Here we compare 13 crystals of space group Pmm2 by their density and mean nearest-neighbour distance. All values come from calculations with MACE-MPA-0 in MACE 0.3.16.

| crystal | density (g/cm³) | mean nearest-neighbour distance (Å) |
|---|---|---|
| ZrHf2SiO8 | 7.61 | 1.98 |
| Zr4Ti3SnO16 | 4.97 | 2.05 |
| Cd2CuSnO4 | 6.40 | 2.09 |
| Ga2In2AsN3 | 6.20 | 2.12 |
| TiMoSnC | 6.58 | 2.17 |
| Y2Sc3Al2InN8 | 5.21 | 2.20 |
| ZrTaC2 | 9.81 | 2.28 |
| Ca2Zn2S3O | 3.67 | 2.43 |
| FeCo3Ni3Pt | 10.58 | 2.49 |
| MnFe2CoNi8 | 8.54 | 2.49 |
| MnCoNi5Os | 10.59 | 2.52 |
| GaIn3SbP3 | 4.81 | 2.54 |
| RbYTeO | 3.86 | 2.59 |

In this table, the mean nearest-neighbour distance and the density show no clear relation. Of all entries, RbYTeO has the largest mean nearest-neighbour distance, at 2.59 Å, and ZrHf2SiO8 the smallest mean nearest-neighbour distance, at 1.98 Å.